Here you will find 14 films with (001) faces, each with its electron affinity, band gap, ionisation energy and surface energy. None of these values are measured. They come from PBE calculations run in SIESTA 5.4.2.

| crystal | crystal structure | film | electron affinity (eV) | band gap (eV) | ionisation energy (eV) | surface energy (J/m²) |
|---|---|---|---|---|---|---|
| SrCuO2(001) | Cmcm | 8.0 Å | 3.2 | 0.542 | 3.71 | 0.8 |
| Ba2SnO4(001) | I4/mmm | 19.9 Å | 1.1 | 2.173 | 3.29 | 0.6 |
| TiO2(001) | rutile | 4.5 Å | 3.8 | 1.330 | 5.17 | 2.0 |
| HfNF(001) | P-1 | 15.9 Å | 3.2 | 1.920 | 5.13 | 1.2 |
| AlPO4(001) | P2_1 | 9.0 Å | 4.0 | 3.769 | 7.73 | 0.9 |
| CaS(001) | rock salt | 8.5 Å | 2.1 | 2.567 | 4.66 | 0.5 |
| MgTa2O6(001) | P4_2/mnm | 18.5 Å | 4.5 | 2.738 | 7.27 | 2.0 |
| HfSiO4(001) | P2_1/c | 7.5 Å | 2.4 | 3.227 | 5.64 | 1.2 |
| ZrO2(001) | I4_1/amd | 8.1 Å | 2.5 | 3.097 | 5.59 | 1.2 |
| SiGeO4(001) | P2_1 | 7.1 Å | 5.2 | 2.741 | 7.96 | 1.4 |
| TiCu4S4(001) | I-42m | 5.3 Å | 4.3 | 0.758 | 5.08 | 0.3 |
| Na4SnS4(001) | P-42_1c | 14.0 Å | 3.7 | 2.057 | 5.71 | 0.4 |
| LaNbO4(001) | I4_1/a | 5.9 Å | 2.5 | 4.104 | 6.63 | 0.6 |
| MgZnO2(001) | I4_1/amd | 8.6 Å | 3.0 | 1.511 | 4.56 | 0.9 |

The highest ionisation energy here is that of SiGeO4(001), 7.96 eV, and the lowest is that of Ba2SnO4(001), 3.29 eV. As a rule, the ionisation energy is higher where the band gap is larger. This is a tendency, not a strict law. Ba2SnO4(001) and TiO2(001) go against this tendency. Ba2SnO4(001) has the larger band gap of the two (2.173 eV against 1.330 eV), yet its ionisation energy (3.29 eV) is lower than that of TiO2(001) (5.17 eV). Compare HfSiO4(001) with MgTa2O6(001) as well: HfSiO4(001) has the larger band gap of the two, 3.227 eV against 2.738 eV, and still its ionisation energy, 5.64 eV, is lower than the 7.27 eV found for MgTa2O6(001).